Calculated maximum gap near the Fermi level and change in volume per atom of cadmium-doped crystals

The table lists maximum gap near the Fermi level and change in volume per atom for 15 cadmium-doped crystals. All values were obtained from r2SCAN calculations in the unnamed code.

```
crystal    crystal structure                      defect  max. gap near the Fermi level (eV)  change in volume (%)
InS                     Pnnm  Cd-doped, cell of 32 atoms                                 1.4                −2.612
AlBiO3                   R3c  Cd-doped, cell of 40 atoms                                 3.7                −1.880
PbTe               rock salt  Cd-doped, cell of 32 atoms                                 0.7                −1.136
Ba2ZrHfO6             P4/mmm  Cd-doped, cell of 40 atoms                                 3.0                −0.299
InP                 wurtzite  Cd-doped, cell of 36 atoms                                 1.1                −0.157
CaSc2O4                 Cmcm  Cd-doped, cell of 42 atoms                                 3.4                −0.136
Sc2S3                   Fddd  Cd-doped, cell of 40 atoms                                 1.5                 0.337
ScN                rock salt  Cd-doped, cell of 54 atoms                                 0.6                 0.635
ZnSe             zinc blende  Cd-doped, cell of 54 atoms                                 1.8                 0.925
GaAlP2                  P3m1  Cd-doped, cell of 36 atoms                                 1.9                 1.079
Ga3InAs4               P-43m  Cd-doped, cell of 32 atoms                                 0.5                 1.170
ZnGeP2                 I-42d  Cd-doped, cell of 40 atoms                                 1.5                 1.254
AlGa4InP6                 R3  Cd-doped, cell of 24 atoms                                 1.5                 1.662
GaAlN2                    Cm  Cd-doped, cell of 36 atoms                                 2.7                 2.565
Li2O            antifluorite  Cd-doped, cell of 48 atoms                                 3.5                 5.962
```

With 5.962 %, the change in volume per atom of Cd-doped Li2O is the largest in the set. At the other end, Cd-doped InS has −2.612 %. No clear relation between maximum gap near the Fermi level and change in volume per atom is apparent in this table.